# A table of mean nearest-neighbour distance and density for crystals that contain nickel

Here we have 18 crystals that contain nickel, and for each one the table lists the mean nearest-neighbour distance and density, all calculated with PET-MAD-S 1.6 in UPET.

```
crystal      structure  mean nearest-neighbour distance (Å)  density (g/cm³)
InNiAu2Sn         P3m1                                 2.71            11.53
In5Ni2AuPd2         Pm                                 2.66             9.85
InNi2         P6_3/mmc                                 2.50             9.45
ZnNiCu2         P4/mmm                                 2.50             9.06
GaNi         CsCl type                                 2.49             8.94
NiCuSb2          P-3m1                                 2.58             8.34
Ni3PtSi4            Pm                                 2.30             7.87
NiRuGe4           R-3m                                 2.47             7.79
Zr2ZnNiGe2        Immm                                 2.61             7.63
AlGaNi2         P4/mmm                                 2.49             7.52
Ni3Sn2O2          R-3m                                 2.10             7.30
LaYNi2O6        P4/mmm                                 2.02             6.92
CoNi2PdSi4          Pm                                 2.29             6.55
Ni2SO           P4/mmm                                 2.19             6.33
YNi2B2C         I4/mmm                                 1.86             6.14
CoNi2RuSi8         R3m                                 2.32             5.21
Al3Ni2           P-3m1                                 2.41             4.87
SrNiS2O           Cmcm                                 2.22             4.37
```

Nothing in the table has a mean nearest-neighbour distance above that of InNiAu2Sn, 2.71 Å, or below that of YNi2B2C, 1.86 Å. Most of the time, the crystal with the larger mean nearest-neighbour distance is also the one with the higher density. One exception is Al3Ni2 against Ni3Sn2O2: Al3Ni2 has the larger mean nearest-neighbour distance (2.41 Å against 2.10 Å), yet its density is lower, 4.87 g/cm³ against 7.30 g/cm³.